Computed work function, surface energy and density of states near the Fermi level for films that contain barium

Listed below are 6 films that contain barium together with their work function, surface energy and density of states near the Fermi level. These quantities were computed at the PBE level, and Quantum ESPRESSO 7.5 was used for all calculations.

| crystal | crystal structure | film | work function (eV) | surface energy (J/m²) | DOS within 0.2 eV of the Fermi level (states/eV per atom) |
|---|---|---|---|---|---|
| BaSi(100) | Cmcm | 10.1 Å | 2.8 | 0.742 | 0.7 |
| BaPd2As2(100) | I4/mmm | 4.5 Å | 3.4 | 0.564 | 0.5 |
| BaSi2(110) | I4_1/amd | 8.3 Å | 3.1 | 0.561 | 0.5 |
| BaLaBi(010) | Imm2 | 7.8 Å | 2.7 | 0.437 | 1.3 |
| K2Ba3Sr3(11-20) | R3m | 10.6 Å | 2.4 | 0.247 | 1.4 |
| BaYAs(100) | I4/mmm | 6.7 Å | 2.1 | 0.237 | 1.1 |

Among the crystals considered, BaPd2As2(100) has the largest work function, at 3.4 eV, while the smallest work function, 2.1 eV, is obtained for BaYAs(100). A tendency for the work function to be larger in crystals whose surface energy is higher can be seen in the table. Contrary to this tendency, BaSi(100) has a higher surface energy than BaPd2As2(100) (0.742 J/m² against 0.564 J/m²), while its work function is smaller (2.8 eV against 3.4 eV).